Calculations with r2SCAN in VASP provide the formation energies of the 10 crystals that contain silicon shown in the table below. Of the quantities listed, only the mean atomic mass is independent of the calculations, since it is fixed by the formula.

```
crystal     structure  formation energy (eV/atom)  mean atomic mass (u)
SiSn2Pb           R3m                       0.205                 118.2
PdPt3Si4           Cc                      -0.655                 100.5
SiSn3             R3m                       0.124                  96.1
SiGe2        P6_3/mmc                       0.650                  57.8
Co3Pt2Si10     I4/mmm                      -0.444                  56.5
CrMo2SiN4       P-6m2                      -0.259                  41.0
CoNi3Si8         Pmmm                      -0.403                  38.3
TiSi2            Cmcm                      -0.545                  34.7
TaSi7C8           R3m                      -0.241                  29.6
SiC2             Imm2                       0.134                  17.4
```

SiGe2 stands at the upper end of the range, with a formation energy of 0.650 eV/atom, and PdPt3Si4 at the lower end, with -0.655 eV/atom. No clear relation between the mean atomic mass and the formation energy is evident in this table.